We calculated the band gap and mean nearest-neighbour distance of 8 crystals that contain phosphorus with r2SCAN, using VASP. The results are shown in the table below. The mean atomic mass is not a result of the calculations. It follows directly from the chemical formula.

| crystal | band gap (eV) | mean nearest-neighbour distance (Å) | mean atomic mass (u) |
|---|---|---|---|
| Y2BeP2S (P-6m2) | 1.34 | 2.39 | 46.8 |
| Ba2AuP (Heusler) | 0.90 | 3.41 | 125.7 |
| BaBe2P2 (I4/mmm) | 0.48 | 2.46 | 43.5 |
| CdHgP4 (F222) | 0.29 | 2.34 | 72.8 |
| CrMoP2 (P-3m1) | 0.00 | 2.36 | 52.5 |
| Sc2AsP (P4/mmm) | 0.00 | 2.70 | 49.0 |
| AlGa2InSb3P (Pm) | 0.00 | 2.55 | 84.7 |
| CsP2 (cubic Laves) | 0.00 | 3.13 | 65.0 |

It is natural to ask whether the band gap and the mean atomic mass are linked. For the crystals in this table, there is no clear sign that they are.